### Calculated net spin moment per atom and density of states near the Fermi level of single layers

The following table gives calculated net spin moment per atom and density of states near the Fermi level for 8 single layers. The calculations used LDA (VWN) as implemented in FLEUR MaX-R8.1. The geometries used here come from an earlier relaxation with PBEsol.

```
crystal   net moment per atom (μB)  DOS within 0.2 eV of the Fermi level (states/eV per atom)
Fe2PCl                         1.0                                                        0.8
MnFePBr                        0.9                                                        0.7
CdFePBr                        0.7                                                        0.6
MnTe                           0.7                                                        0.7
NiPd5Br2                       0.3                                                        1.8
CoBi2Te4                       0.1                                                        0.5
HfVS4                          0.1                                                        0.6
IrRuCl6                        0.1                                                        0.9
```

The 3 crystals that contain phosphorus have a mean net spin moment per atom of 0.9 μB. For the others, the mean is 0.3 μB. The net spin moment per atom does not follow the density of states near the Fermi level in any evident manner here.